Crystals of space group Pm that contain phosphorus compared by volume per atom, band gap and density

Using VASP 6.6.1 and r2SCAN, I worked out the volume per atom, band gap and density of 14 crystals of space group Pm that contain phosphorus. The results are gathered in the table. No calculation lies behind the mean atomic mass. The formula fixes it.

```
crystal	volume per atom (Å³)	mean atomic mass (u)	band gap (eV)	density (g/cm³)
Al2Tl2SbAsP2	26.435	90	0.00	5.7
Al2GaIn5Sb2P6	25.736	70	0.00	4.5
TaNbAsP	16.653	95	0.00	9.5
Al2In3AsP2N2	19.485	56	0.00	4.8
Y3Sc3FeSbP	22.776	68	0.00	4.9
In4SbAsP2	28.707	90	0.00	5.2
AlInSbP	27.318	74	0.51	4.5
Ga4SbAsP2	22.830	67	0.60	4.9
B12BiSb2As3P6	13.749	41	0.69	5.0
Al4SbAsP2	23.168	46	0.86	3.3
Al6Sb4AsP	26.710	63	0.91	3.9
Al2GaInAs3P	23.440	62	1.51	4.4
Al3InP4	21.671	40	1.87	3.1
Na2AsPH8O10	9.802	15	5.05	2.5
```

Here only one element changes, going down a group, and the band gap drops at each step: Al4SbAsP2 0.86 eV, Ga4SbAsP2 0.60 eV, In4SbAsP2 0.00 eV. Crystals with a larger band gap mostly turn out to have a lower density.

The rule does not hold for B12BiSb2As3P6 compared with Al2GaIn5Sb2P6. Its band gap is larger (0.69 eV versus 0.00 eV), but its density is higher (5.0 g/cm³ versus 4.5 g/cm³). On average, the band gap is 0.40 eV for the 9 crystals that contain antimony and 1.69 eV for the rest.